Calculated elastic constant C12 and shear modulus of crystals of three elements

For 8 crystals of three elements I have computed the elastic constant C12 and shear modulus with PBEsol+D3(BJ), using VASP. The results are collected in the table below.

```
crystal   structure  C12 (GPa)  shear modulus (GPa)
ZnCd3Te4      P-43m      42.55                 15.7
InCuSe2       P-4m2      41.87                 21.6
Sr3BiAs       Pm-3m       3.44                 22.5
Sr3BiP        Pm-3m       4.77                 25.3
Al4SbAs3      P-43m      54.76                 36.2
Ga4SbAs3      P-43m      51.15                 40.4
Sr3BiN        Pm-3m      20.76                 43.4
ZnBeS2        P-4m2      38.58                 47.0
```

No crystal in the table exceeds ZnBeS2 in shear modulus (47.0 GPa), and none falls below ZnCd3Te4 (15.7 GPa). For these crystals, shear modulus and elastic constant C12 seem to vary independently of one another. In the series Sr3BiN 43.4 GPa, Sr3BiP 25.3 GPa, Sr3BiAs 22.5 GPa, where only one element changes, passing down a group of the periodic table, the shear modulus falls at each step.